### Computed net spin moment per atom and density of states near the Fermi level of films that contain oxygen

The values of net spin moment per atom and density of states near the Fermi level in the table come from LDA calculations in SIESTA on 8 films that contain oxygen. The crystal structures stem from an earlier PBE relaxation.

```
crystal           crystal structure                     film  net moment per atom (μB)  DOS within 0.2 eV of the Fermi level (states/eV per atom)
Ru3W3Se2O10(100)                  –  10 Å, Se at the surface                     0.097                                                      0.566
MoO2(100)                  P4_2/mnm                    9.3 Å                     0.062                                                      0.708
VO2(100)                     rutile                   11.5 Å                     0.331                                                      0.528
TiRuO4(010)                    Cmmm                   13.3 Å                     0.104                                                      0.633
Li2CrO3(010)                     Cc                   12.7 Å                     0.333                                                      0.390
TiTaO4(010)                    Cmmm                   10.2 Å                     0.098                                                      0.521
Mg7Ni2O9(110)                     –  14 Å, Ni at the surface                     0.221                                                      0.377
TiVO4(100)                    I-4m2                    7.5 Å                     0.128                                                      0.456
```

The density of states near the Fermi level ranges from 0.377 states/eV per atom for Mg7Ni2O9(110) to 0.708 states/eV per atom for MoO2(100). A higher density of states near the Fermi level tends to go with a smaller net spin moment per atom in this set. One exception involves VO2(100) and TiVO4(100). The density of states near the Fermi level of VO2(100) is higher (0.528 states/eV per atom against 0.456 states/eV per atom), but its net spin moment per atom is larger (0.331 μB against 0.128 μB).